# Minimum optical phonon frequency, bulk modulus and elastic constant C11 of crystals of three elements from calculation

The table lists 15 crystals of three elements with their minimum optical phonon frequency, bulk modulus and elastic constant C11, calculated with PET-MAD-S 1.6 in UPET.

| crystal | structure | min. optical phonon at Γ (cm⁻¹) | bulk modulus (GPa) | C11 (GPa) |
|---|---|---|---|---|
| AuSbTe2 | R3m | 60.1 | 46.2 | 78.3 |
| Y5GaN6 | P3m1 | 94.4 | 126.8 | 169.8 |
| Na2WSe4 | spinel | 34.4 | 25.5 | 48.7 |
| MgZn4Te5 | I-4m2 | 39.1 | 44.1 | 78.6 |
| InCuAg2 | I-4m2 | 94.9 | 90.3 | 95.5 |
| AlCuTe2 | R3m | 46.8 | 50.6 | 88.6 |
| KMg2Ga | F-43m | 79.0 | 23.8 | 28.6 |
| BaGe2P2 | I4/mmm | 32.0 | 41.6 | 63.3 |
| SiGe3Sn2 | P3m1 | 47.2 | 55.8 | 100.0 |
| TiNbRu2 | Heusler | 188.9 | 169.2 | 312.2 |
| VZn6Mo | P4/mmm | 127.3 | 133.7 | 203.6 |
| Mg4SnN4 | P-43m | 199.5 | 116.3 | 235.2 |
| ZrPdSn | half-Heusler | 173.9 | 122.1 | 189.4 |
| In5AsN4 | R3m | 37.0 | 109.9 | 167.3 |
| Al4As3P | R3m | 61.6 | 70.5 | 133.8 |

A higher minimum optical phonon frequency tends to go with a higher elastic constant C11 in this table. The tendency does not hold for KMg2Ga and In5AsN4. Although KMg2Ga has the higher minimum optical phonon frequency, 79.0 cm⁻¹ compared with 37.0 cm⁻¹, its elastic constant C11 of 28.6 GPa is lower than the 167.3 GPa of In5AsN4. Averaged over the 3 crystals that contain tin, the minimum optical phonon frequency is 140.2 cm⁻¹. For the remaining crystals the mean is 74.6 cm⁻¹.